Results for point defects in crystals that contain hafnium: outward shift of the neighbours, maximum atomic spin moment and gap between filled and empty levels

Calculated outward shift of the neighbours, maximum atomic spin moment and gap between filled and empty levels for 6 point defects in crystals that contain hafnium are tabulated here. Method: PBEsol, program: unnamed code.

| crystal | crystal structure | defect | mean outward shift of neighbours (Å) | max. spin moment of an atom (μB) | gap between filled and empty levels (eV) |
|---|---|---|---|---|---|
| Mg2HfGeO6 | R3 | Mg vacancy (site 2 of 2), cell of 39 atoms | 0.11 | 0.20 | 0.000 |
| HfCdO3 | R3c | Hf vacancy, cell of 69 atoms | 0.17 | 0.38 | 0.000 |
| Ba3ZrHf2O9 | P4/mmm | Hf vacancy, cell of 29 atoms | 0.08 | 0.48 | 0.000 |
| HfTiO4 | Pc | Hf vacancy, cell of 23 atoms | 0.20 | 0.52 | 0.033 |
| ZrHfTi2O8 | Cm | Ti vacancy (site 1 of 2), cell of 35 atoms | 0.15 | 0.86 | 0.123 |
| HfSiO4 | F-43m | Si vacancy, cell of 23 atoms | -0.11 | 1.03 | 0.262 |

In most cases a larger gap between filled and empty levels comes with a larger maximum atomic spin moment.